# How crystals of the CdI2 type that contain tellurium compare: lattice parameter c and Drude plasma energy

Here are 8 crystals of the CdI2 type that contain tellurium with their lattice parameter c and Drude plasma energy. None of these numbers were measured. They come from PBE+D3(BJ) calculations run in VASP 6.6.1.

| crystal | c (Å) | Drude plasma energy (eV) |
|---|---|---|
| NbTe2 | 6.571 | 3.915 |
| PdTe2 | 5.045 | 5.940 |
| IrTe2 | 5.292 | 5.282 |
| VTe2 | 6.351 | 3.075 |
| PtTe2 | 5.081 | 4.987 |
| NiTe2 | 5.107 | 5.479 |
| TiTe2 | 6.370 | 3.478 |
| RhTe2 | 5.265 | 5.659 |

PdTe2 has the highest Drude plasma energy in the table, at 5.940 eV. VTe2 has the lowest, at 3.075 eV. There is a clear trend. A larger lattice parameter c tends to come with a lower Drude plasma energy. A few crystals may break it. Not every crystal fits. NbTe2 has a larger lattice parameter c than VTe2, 6.571 Å against 6.351 Å. Yet its Drude plasma energy is higher, 3.915 eV against 3.075 eV. The Drude plasma energy moves up and down in the series NiTe2 5.479 eV, PdTe2 5.940 eV, PtTe2 4.987 eV, even though each step only replaces one element with the next one down the same group.